## Values of band gaps for crystals that contain oxygen

The following 16 crystals that contain oxygen are shown with band gaps. The calculations used AM05 and were run in Quantum ESPRESSO. The crystal structures used here were relaxed beforehand with PBE. The mean atomic mass comes from the chemical formula, not from the calculations.

| crystal | mean atomic mass (u) | band gap (eV) |
|---|---|---|
| LaLuAl2O6 (R3) | 46 | 5.114 |
| LuClO (P4/nmm) | 75 | 4.792 |
| LuYO3 (P3m1) | 62 | 4.215 |
| NaLaZr2O6 (Imm2) | 44 | 3.711 |
| AlBiO3 (R3c) | 57 | 2.797 |
| ZrTiPb2O6 (Pmm2) | 65 | 2.367 |
| HfSnPb2O6 (P4/mmm) | 81 | 2.213 |
| BiSbO4 (I4_1/a) | 66 | 2.206 |
| NbAlO4 (P-4m2) | 31 | 2.151 |
| Ta2O5 (Cmmm) | 63 | 2.099 |
| Li2NbSbO6 (Amm2) | 32 | 1.425 |
| SnO2 (I4_1/amd) | 50 | 1.198 |
| Ba2SrSn3O9 (P-3m1) | 57 | 0.516 |
| FeRuBi2O6 (R3) | 67 | 0.000 |
| AgAuO (half-Heusler) | 107 | 0.000 |
| HfWO4 (Cmmm) | 71 | 0.000 |

No clear link between band gap and mean atomic mass appears in these data. The 3 crystals that contain lutetium have a mean band gap of 4.707 eV. The rest average 1.591 eV.